## Table of density, density of states near the Fermi level, band gap and volume per atom for crystals that contain calcium

The table contains 18 crystals that contain calcium. For each crystal it shows the density, density of states near the Fermi level, band gap and volume per atom, calculated with LDA in GPAW 26.7.0.

```
crystal,density (g/cm³),DOS within 0.2 eV of the Fermi level (states/eV per atom),band gap (eV),volume per atom (Å³)
CaPdH3 (cubic perovskite),5.1,0.1,0.00,9.7
CaPbH4 (P-6m2),6.4,0.1,0.00,10.9
CaIr2 (cubic Laves),13.8,0.9,0.00,17.0
CaCu2Si2 (I4/mmm),4.8,0.3,0.00,15.3
Ca2MgPd2 (Immm),5.0,0.4,0.00,21.2
CaRu2As2 (I4/mmm),7.5,0.3,0.00,17.3
CaCd (CsCl type),5.0,0.6,0.00,25.4
CaPd2Si2 (I4/mmm),6.2,0.5,0.00,16.7
CaCuH3 (cubic perovskite),4.0,0.0,0.00,8.8
CaSnH4 (P-6m2),4.4,0.1,0.00,10.2
Ca2CuO3 (Immm),4.5,0.1,0.00,11.8
Ca3Ga (Fm-3m),2.9,0.7,0.00,27.5
CaRh2 (cubic Laves),8.1,1.1,0.00,16.8
CaCuO2 (P4/mmm),5.1,0.2,0.00,11.1
CaGeH4 (P-6m2),3.6,0.1,0.00,8.9
CaNi2Si2 (I4/mmm),4.9,0.6,0.00,14.5
CaGa5 (P-6m2),5.4,0.6,0.00,19.8
CaPt2 (cubic Laves),13.4,0.7,0.00,17.8
```

The largest volume per atom in the table belongs to Ca3Ga (27.5 Å³), and the smallest to CaCuH3 (8.8 Å³). As a rule of thumb for this table, the higher the density of states near the Fermi level, the larger the volume per atom. Not every pair of crystals follows it. The tendency does not hold for CaRh2 and Ca2MgPd2. For CaRh2, the density of states near the Fermi level is 1.1 states/eV per atom and the volume per atom is 16.8 Å³. For Ca2MgPd2, they are 0.4 states/eV per atom and 21.2 Å³. So CaRh2 has the higher density of states near the Fermi level but the smaller volume per atom.